## The surface energy, mean nearest-neighbour distance and ionisation energy of films with (110) faces

The surface energy, mean nearest-neighbour distance and ionisation energy of 7 films with (110) faces are given in the table below. None of these values is measured: each was calculated with PBE+D3 in SIESTA.

```
crystal	crystal structure	film	surface energy (J/m²)	mean nearest-neighbour distance (Å)	ionisation energy (eV)
AlN(110)	zinc blende	7.7 Å	2.764	1.8561	5.53
CdO(110)	zinc blende	7.3 Å	1.091	2.1627	5.59
CdS(110)	zinc blende	12.4 Å	0.616	2.5133	5.90
ZnSe(110)	zinc blende	8.0 Å	0.577	2.4472	5.86
InSb(110)	zinc blende	9.4 Å	0.525	2.8603	4.43
CsF(110)	rock salt	17.1 Å	0.460	2.9114	4.51
CsKF2(110)	P4/mmm	5.8 Å	0.251	2.7287	4.84
```

The mean nearest-neighbour distance ranges from 1.8561 Å for AlN(110) up to 2.9114 Å for CsF(110). In most cases a higher surface energy goes with a smaller mean nearest-neighbour distance. CdS(110) and ZnSe(110) are a case where the tendency fails, since CdS(110) has the higher surface energy (0.616 J/m² compared with 0.577 J/m²) but a mean nearest-neighbour distance that is larger (2.5133 Å compared with 2.4472 Å).